This table gives calculated minimum direct gap and volume per atom for 12 crystals that contain fluorine. The method is PBE+D4, and the program is CP2K. Mean atomic masses are given by the formula of each crystal and are not results of the calculations.

```
crystal,structure,minimum direct gap (eV),volume per atom (Å³),mean atomic mass (u)
Ba4P2ClF,C2/m,1.391,32.9,83
HgF2,rutile,1.079,17.3,80
BaHgCl2F2,R-3m,1.954,26.1,74
CdF2,rutile,2.868,15.9,50
Na4SrSe2F2,P4/mmm,1.368,27.9,42
BaLiF3,cubic perovskite,6.642,13.0,40
CaCdF4,R-3m,4.575,13.8,38
ZnF2,rutile,3.467,12.1,34
CaF2,rutile,6.687,16.5,26
CaF2,fluorite,7.386,14.0,26
MgF2,rutile,6.578,11.5,21
LiF,rock salt,8.892,8.3,13
```

The minimum direct gap ranges from 1.079 eV for HgF2 to 8.892 eV for LiF. In general, the mean atomic mass is lower where the minimum direct gap is larger, though not in every case.

The tendency does not hold for BaHgCl2F2 and Na4SrSe2F2. The minimum direct gap of BaHgCl2F2 is larger (1.954 eV against 1.368 eV), but its mean atomic mass is higher (74 u against 42 u). A mean minimum direct gap of 6.216 eV holds for the 3 crystals that contain calcium, against 3.804 eV for the rest. Some of the crystals listed exist only on paper. The calculations do not tell which of them can be made.